We run SIESTA with WC on 15 crystals that contain vanadium and report their calculated maximum atomic spin moments in the table. Before these calculations, we relax the crystal structures with r2SCAN. The column for mean atomic mass follows directly from each formula and involves no calculation of the crystal.

| crystal | max. spin moment of an atom (μB) | mean atomic mass (u) |
|---|---|---|
| V4FeS8 (F-43m) | 3.312 | 39.70 |
| ScNb2VO8 (C222) | 1.595 | 34.14 |
| TiNbV2O8 (P2/m) | 1.321 | 30.89 |
| TiV7O16 (P1) | 1.064 | 27.52 |
| VO2 (Pbca) | 1.049 | 27.65 |
| VO2 (Pnma) | 1.012 | 27.65 |
| Zr2HfVO8 (Amm2) | 1.009 | 44.99 |
| RbV2SbO6 (I-42m) | 0.993 | 40.51 |
| ZrHf2VO8 (Cmmm) | 0.986 | 52.26 |
| Ti5V3O16 (P1) | 0.976 | 27.01 |
| TiVO4 (P2_12_12_1) | 0.971 | 27.13 |
| HfTi2VO8 (Imm2) | 0.931 | 37.76 |
| VCdO3 (I4/mcm) | 0.908 | 42.27 |
| Sr2VO4 (I4/mmm) | 0.747 | 41.45 |
| RbV2O5 (Pmmn) | 0.540 | 33.42 |

The table places V4FeS8 at the top in maximum atomic spin moment, with 3.312 μB, and RbV2O5 at the bottom, with 0.540 μB. Across the table, the mean atomic mass gives no clear guide to the maximum atomic spin moment.